The electron affinity and band gap in this table belong to 6 films that contain selenium and result from calculations with rev-vdW-DF2 in VASP. You start from structures that were already relaxed with r2SCAN.

```
crystal         crystal structure    film  electron affinity (eV)  band gap (eV)
Ca2TeSe(11-20)                R3m   9.5 Å                     3.1            2.2
ZnCdSe2(11-20)               P3m1   4.1 Å                     3.9            2.3
CdPbSe2(10-10)             P6_3mc   7.3 Å                     4.1            1.4
Pb3TeSe2(010)                C2/c  13.2 Å                     4.2            0.7
Ge6TeSe5(010)                  Cm  11.9 Å                     4.3            0.8
InAgSe2(110)                I-42d   8.6 Å                     4.8            1.0
```

The electron affinity ranges from 3.1 eV for Ca2TeSe(11-20) up to 4.8 eV for InAgSe2(110). The band gap and the electron affinity mostly move in opposite directions: where the band gap is larger, the electron affinity is usually smaller. The tendency breaks for InAgSe2(110) and Pb3TeSe2(010). With 1.0 eV against 0.7 eV, the band gap of InAgSe2(110) is larger, yet its electron affinity (4.8 eV) is larger than that of Pb3TeSe2(010) (4.2 eV).